Results for germanium vacancies: maximum shift of a host atom and outward shift of the neighbours

We ran Tersoff calculations in LAMMPS for 12 germanium vacancies. The table gives the resulting maximum shift of a host atom and outward shift of the neighbours for each of them.

```
crystal  crystal structure                                                                               defect  max. shift of a host atom (Å)  mean outward shift of neighbours (Å)
SiGe3                 Imm2                                          Ge vacancy (next to 4 Ge), cell of 31 atoms                           0.10                                 0.081
SiGe2             I4_1/amd                                                         Ge vacancy, cell of 29 atoms                           0.18                                 0.149
Si3Ge5                Pmm2                                 Ge vacancy (next to 1 Ge and 3 Si), cell of 31 atoms                           0.19                                 0.164
Si7Ge                   Pm                                           Ge vacancy (site 2 of 2), cell of 31 atoms                           0.22                                 0.173
Si7Ge5                  Cm                                           Ge vacancy (site 4 of 5), cell of 23 atoms                           0.22                                 0.103
Si2Ge                   Cm                                           Ge vacancy (site 1 of 4), cell of 35 atoms                           0.22                                 0.173
Si7Ge3                  Cm                                           Ge vacancy (site 2 of 3), cell of 29 atoms                           0.24                                 0.150
Si3Ge                  R3m               Ge vacancy, +1.5% biaxial strain in the (0001) plane, cell of 27 atoms                           0.24                                 0.239
Si5Ge3                Amm2  Ge vacancy (site 1 of 2), +4.5% biaxial strain in the (001) plane, cell of 31 atoms                           0.27                                 0.228
Si2Ge3                R-3m                                          Ge vacancy (next to 4 Si), cell of 29 atoms                           0.62                                -0.120
SiGe                    Cm                                           Ge vacancy (site 3 of 5), cell of 29 atoms                           0.65                                -0.139
Ge                P4_32_12                                           Ge vacancy (site 2 of 2), cell of 23 atoms                           1.13                                 0.374
```

There is no clear connection between the maximum shift of a host atom and the outward shift of the neighbours of these crystals. The outward shift of the neighbours is largest for the Ge vacancy in Ge (0.374 Å) and smallest for the Ge vacancy in SiGe (-0.139 Å).